The volumes per atom shown here were obtained from PET-OMat-S calculations in UPET for 10 crystals of space group Cm. The mean atomic mass followed from the formula and was therefore not one of the calculated results.

\begin{tabular}{lrr}
\hline
crystal & mean atomic mass (u) & volume per atom (Å³) \\
\hline
AlGa3Sb4 & 90 & 30.09 \\
La6MgIn & 122 & 33.91 \\
GaInO3 & 47 & 12.72 \\
MnCoPt2B2 & 88 & 11.04 \\
Al3Ga3As2N4 & 41 & 14.55 \\
Zn3CdO4 & 47 & 13.47 \\
Mg4Te2SeS & 58 & 29.48 \\
AlGa2In2As2P3 & 64 & 24.05 \\
ZnBe2CdTe3Se & 82 & 25.82 \\
AlGa2Sb3 & 89 & 30.09 \\
\hline
\end{tabular}

Of all the crystals in the table, La6MgIn had the largest volume per atom (33.91 Å³), and MnCoPt2B2 had the smallest volume per atom (11.04 Å³). I found that a higher mean atomic mass usually went together with a larger volume per atom. The trend was broken by MnCoPt2B2 and Al3Ga3As2N4: although the mean atomic mass of MnCoPt2B2 (88 u) was higher than that of Al3Ga3As2N4 (41 u), its volume per atom (11.04 Å³) was smaller than that of Al3Ga3As2N4 (14.55 Å³). With a mean atomic mass of 88 u, MnCoPt2B2 was almost level with AlGa2Sb3, which had 89 u. The volume per atom of the two, however, was 11.04 Å³ and 30.09 Å³, a clear difference. These calculations did not show whether all of these crystals can actually be made, and some of them exist only on paper.